Table of gap between filled and empty levels and defect formation energy for point defects in crystals that contain indium

Entries: 6 point defects in crystals that contain indium. For each, gap between filled and empty levels and defect formation energy as calculated with PBEsol (Quantum ESPRESSO 7.5).

```
crystal     crystal structure                                                      defect  gap between filled and empty levels (eV)  defect formation energy (eV)
AlGaInN3                 P3m1           Al-on-Ga antisite (site 1 of 2), cell of 36 atoms                                     0.758                         -1.68
InCuO2               P6_3/mmc                           Cu interstitial, cell of 33 atoms                                     0.000                          2.04
Ga4In2AsP5                 Pm  Ga-on-In antisite (next to 2 As and 2 P), cell of 24 atoms                                     0.795                         -0.47
ScInN2                   R-3m                         Sc-on-In antisite, cell of 28 atoms                                     1.712                         -4.45
GaIn6As7                   Cm                           Ga interstitial, cell of 29 atoms                                     0.000                          1.79
AlGa2In2P5                R3m                   P vacancy (site 5 of 5), cell of 29 atoms                                     0.000                          3.06
```

In most rows a higher defect formation energy goes with a smaller gap between filled and empty levels. Counterexample: defect formation energy of the Ga-on-In antisite in Ga4In2AsP5 is higher than that of the Al-on-Ga antisite in AlGaInN3 (-0.47 eV, -1.68 eV), yet the gap between filled and empty levels of the Ga-on-In antisite in Ga4In2AsP5 is larger (0.795 eV, 0.758 eV). The defects are neutral. Their energies refer to atoms exchanged with the pure elements.